**Calculated minimum direct gap and volume per atom of crystals that contain strontium**

For 13 crystals that contain strontium, the minimum direct gap and volume per atom were calculated with RPBE using SIESTA. The results are collected in the following table. The mean atomic mass is not a product of the calculations. It is fixed by the chemical formula.

```
crystal,structure,mean atomic mass (u),minimum direct gap (eV),volume per atom (Å³)
SrTiO3,cubic perovskite,36.70,2.2,12.474
SrSnO3,cubic perovskite,50.87,1.0,14.512
SrTiO3,Imma,36.70,1.8,12.467
SrHfO3,cubic perovskite,62.82,4.1,14.552
SrSb2O6,P-31m,47.46,2.7,15.851
SrAs2O6,P-31m,37.05,3.1,13.574
Sr2TiSnO6,P4/mmm,43.78,2.2,13.485
BaSrTi2O6,P4/mmm,41.67,1.8,12.906
BaSrZrHfO6,P2/m,59.07,3.5,15.004
Ba2SrZr3O9,P-3m1,52.00,3.3,15.333
BaSrZr2O6,Amm2,50.34,3.5,15.159
SrHfO3,I4/mcm,62.82,4.1,14.300
BaSrTi2O6,P4mm,41.67,2.4,13.321
```

Crystals with a larger volume per atom tend to have a higher mean atomic mass as well. Comparing SrSb2O6 with SrHfO3 (I4/mcm) gives a counterexample. The volume per atom is larger for SrSb2O6 (15.851 Å³ against 14.300 Å³), while the mean atomic mass is lower (47.46 u against 62.82 u). With values of 14.512 Å³ and 14.552 Å³, SrSnO3 and SrHfO3 (cubic perovskite) hardly differ in volume per atom. Their mean atomic mass, however, is 50.87 u and 62.82 u respectively. The densities obtained with RPBE are likely to be slightly low, since this method usually overestimates volumes a little.